The table lists the change in volume per atom and distance to the site's neighbours of 19 point defects in crystals that contain antimony, calculated with PET-MAD-S 1.6 in UPET.

| crystal | crystal structure | defect | change in volume (%) | mean distance to neighbours (Å) |
|---|---|---|---|---|
| MgAgSb | half-Heusler | Si-doped, cell of 24 atoms | -2.4 | 2.62 |
| Hf2GaSb3 | P-4m2 | 12.5% W | -2.0 | 2.91 |
| Al2GaIn3Sb6 | P-4m2 | Ge-doped, cell of 24 atoms | -1.3 | 2.70 |
| In4Sb2AsP | R3m | 6.25% Si, −0.5% biaxial strain in the (0001) plane | -0.9 | 2.48 |
| B2SbAs | R3m | 14.3% S | -0.9 | 2.09 |
| Mg3Sb2 | P-3m1 | Ag-doped, cell of 30 atoms | -0.7 | 2.93 |
| AlInSbAs | Pmm2 | Zn-doped, cell of 32 atoms | -0.4 | 2.55 |
| AlGa3In2Sb6 | Cm | Se-doped, cell of 24 atoms | -0.4 | 2.73 |
| AlGaSbP | P3m1 | Zn-doped, cell of 36 atoms | -0.3 | 2.50 |
| B4SbAs3 | Cm | 8.33% Si | -0.3 | 2.05 |
| Al4GaSb4As | Cm | Zn-doped, cell of 30 atoms | -0.2 | 2.58 |
| Ti3Sb | Pm-3n | 12.5% Cd | -0.1 | 2.90 |
| Zr5SiSb3 | P6_3/mcm | 16.7% Sn | 0.1 | 3.22 |
| Al2SbAs | P-4m2 | Se-doped, cell of 32 atoms | 0.3 | 2.61 |
| In4SbP2N | P-4m2 | As-doped, cell of 32 atoms | 0.7 | 2.60 |
| AlSb | zinc blende | 25% Te | 0.9 | 2.76 |
| Ga3SbS4 | I4/mmm | As-doped, cell of 32 atoms | 1.4 | 2.68 |
| Al4SbAsP2 | Pmm2 | Te-doped, cell of 32 atoms | 1.7 | 2.68 |
| TiCuSb | P6_3/mmc | Zr-doped, cell of 36 atoms | 1.7 | 3.04 |

At 3.22 Å, the distance to the site's neighbours of Zr5SiSb3 with 16.7% Sn is the largest in the set, and at 2.05 Å, that of B4SbAs3 with 8.33% Si is the smallest. No clear link between the change in volume per atom and the distance to the site's neighbours appears in these data. Split by whether they contain arsenic, the crystals differ in mean distance to the site's neighbours: 2.43 Å for those 7, 2.80 Å for the others.